### Surface energy and mean nearest-neighbour distance for a set of films with (110) faces

Listed here are 7 films with (110) faces together with their surface energy and mean nearest-neighbour distance, each obtained from a PET-OMat-S calculation in UPET.

```
crystal,crystal structure,film,surface energy (J/m²),mean nearest-neighbour distance (Å)
RbKCl2(110),P4/mmm,13.1 Å,0.103,3.220
LiMgAs(110),half-Heusler,4.4 Å,0.585,2.594
CoAu(110),P4/mmm,9.8 Å,1.342,2.638
KTlI2(110),P4/mmm,6.1 Å,0.076,3.496
Al2CoPt(110),P4/mmm,6.4 Å,1.354,2.508
NbN(110),zinc blende,6.7 Å,0.677,2.014
TiN(110),rock salt,7.4 Å,2.669,2.030
```

Among these crystals, KTlI2(110) has the largest mean nearest-neighbour distance, at 3.496 Å, and NbN(110) the smallest, at 2.014 Å. Crystals with a larger mean nearest-neighbour distance mostly have a lower surface energy. Not every pair follows the pattern. For Al2CoPt(110) and NbN(110), the mean nearest-neighbour distances are 2.508 Å and 2.014 Å, so Al2CoPt(110) has the larger mean nearest-neighbour distance, yet the surface energies are 1.354 J/m² and 0.677 J/m², and the surface energy of Al2CoPt(110) is the higher one. A similar mean nearest-neighbour distance does not mean a similar surface energy here: NbN(110) and TiN(110) have mean nearest-neighbour distances of 2.014 Å and 2.030 Å, but surface energies of 0.677 J/m² and 2.669 J/m².